For 12 fluorine vacancies, the table shows maximum atomic spin moment, maximum gap near the Fermi level and defect formation energy. These are results of r2SCAN calculations run in GPAW.

```
crystal  crystal structure                                               defect  max. spin moment of an atom (μB)  max. gap near the Fermi level (eV)  defect formation energy (eV)
BaSr3F8              Pm-3m                          F vacancy, cell of 23 atoms                              0.03                                 5.5                          6.83
RbNaF2                R-3m                          F vacancy, cell of 27 atoms                              0.02                                 5.2                          6.62
H4NF                P6_3mc                          F vacancy, cell of 35 atoms                              0.03                                 5.2                          6.04
Cs3RbF4              Pm-3m  F vacancy (next to 4 Cs and 2 Rb), cell of 31 atoms                              0.02                                 4.8                          6.24
BaClF               P4/nmm                          F vacancy, cell of 23 atoms                              0.03                                 4.5                          6.62
K3SiF7              P4/mbm            F vacancy (3-fold site), cell of 43 atoms                              0.24                                 3.7                          6.49
K2GeF6               P-3m1                          F vacancy, cell of 26 atoms                              0.24                                 3.5                          5.30
PbF2                  Pnma            F vacancy (4-fold site), cell of 23 atoms                              0.09                                 2.8                          1.38
RbCdF3    cubic perovskite                          F vacancy, cell of 39 atoms                              0.08                                 2.7                          5.41
InBF4                 Pnma            F vacancy (site 2 of 3), cell of 23 atoms                              0.12                                 2.0                          6.03
NaAuF4              I4/mcm                          F vacancy, cell of 23 atoms                              0.54                                 1.8                          3.02
CaCrF4              I4/mcm                          F vacancy, cell of 23 atoms                              3.79                                 1.3                          6.06
```

Broadly, as the maximum atomic spin moment rises here, the maximum gap near the Fermi level falls. Not every pair follows the tendency. The F vacancy in K3SiF7 has a larger maximum atomic spin moment than the F vacancy in RbCdF3 (0.24 μB and 0.08 μB), but its maximum gap near the Fermi level is larger (3.7 eV and 2.7 eV). The energies refer to neutral defects and to exchange of atoms with the pure elements.